This entry records substitution energy, distance to the site's neighbours and change in volume per atom of 8 gallium-doped crystals that contain tellurium. The values were calculated with LDA, using CP2K.

| crystal | crystal structure | defect | substitution energy (eV) | mean distance to neighbours (Å) | change in volume (%) |
|---|---|---|---|---|---|
| Ge6Te5S | P1 | Ga-doped, cell of 24 atoms | −0.2 | 2.9471 | −1.351 |
| GeBiSbTe4 | R3m | Ga-doped, cell of 28 atoms | −0.2 | 2.8053 | −0.524 |
| Ge2As2Te5 | P-3m1 | Ga-doped, cell of 36 atoms | −0.3 | 2.9100 | −1.012 |
| GeSb2Te2Se2 | R3m | Ga-doped, cell of 28 atoms | −0.2 | 2.8819 | −0.517 |
| AlAgTe2 | I-42d | Ga-doped, cell of 32 atoms | 0.4 | 2.6218 | 0.017 |
| GeBi2Te4 | R-3m | Ga-doped, cell of 28 atoms | −0.2 | 2.9570 | −0.659 |
| HgZnTe2 | P6_3mc | Ga-doped, cell of 32 atoms | 0.8 | 2.7370 | 1.249 |
| GeSb2Te4 | R-3m | Ga-doped, cell of 28 atoms | −0.3 | 2.8952 | −0.331 |

The largest distance to the site's neighbours was found for Ga-doped GeBi2Te4, at 2.9570 Å. The smallest distance to the site's neighbours was that of Ga-doped AlAgTe2, at 2.6218 Å. Where the distance to the site's neighbours was larger, the change in volume per atom was mostly smaller. Ga-doped GeSb2Te4 and Ga-doped GeBiSbTe4 did not fit the tendency. Ga-doped GeSb2Te4 had the larger distance to the site's neighbours, 2.8952 Å against 2.8053 Å, and still the larger change in volume per atom, −0.331 % against −0.524 %. Defect energies are for neutral defects, with atoms taken from or given to the pure elements.